Calculated minimum direct gaps of crystals of space group R3 that contain oxygen

To get a feel for how such data can be read, we start from a table of 8 crystals of space group R3 that contain oxygen. Their minimum direct gaps were calculated with r2SCAN in GPAW. It is important to know that the atomic positions and cell shapes came from an earlier relaxation with LDA. We should keep in mind that the mean atomic mass is fixed by the formula and is therefore not a calculated result.

| crystal | mean atomic mass (u) | minimum direct gap (eV) |
|---|---|---|
| AlGaIn2O6 | 42.2 | 3.220 |
| Li2TaSbO6 | 41.3 | 4.291 |
| LuGaIn2O6 | 57.0 | 2.905 |
| AlGa2InO6 | 37.7 | 3.825 |
| Li2TaNbO6 | 38.4 | 4.069 |
| Al2GaInO6 | 33.5 | 4.059 |
| ScGaIn2O6 | 44.0 | 3.415 |
| GaIn2BiO6 | 60.4 | 2.815 |

Of all the crystals listed, Li2TaSbO6 has the largest minimum direct gap (4.291 eV) and GaIn2BiO6 the smallest (2.815 eV). The minimum direct gap and the mean atomic mass generally move in opposite directions here: where the minimum direct gap is larger, the mean atomic mass is usually lower. The comparison of Li2TaSbO6 with AlGa2InO6 goes against the trend. Although Li2TaSbO6 has the larger minimum direct gap of the two, 4.291 eV rather than 3.825 eV, its mean atomic mass is higher: 41.3 u against 37.7 u.